# Crystals that contain nitrogen: elastic constant C11 and Fermi velocity

We calculated the elastic constant C11 and Fermi velocity of 6 crystals that contain nitrogen. The method was LDA, and the program was the unnamed code.

```
crystal	structure	C11 (GPa)	mean Fermi velocity (×10⁵ m/s)
VN	rock salt	751	4.7
WN	WC type	717	7.3
HfWN2	P-6m2	626	2.9
HfTiN2	P4/mmm	547	7.8
ZrTiN2	P4/mmm	523	7.6
TiInN2	P4/mmm	441	4.5
```

Knowing the Fermi velocity of a crystal in this table does not help predict its elastic constant C11.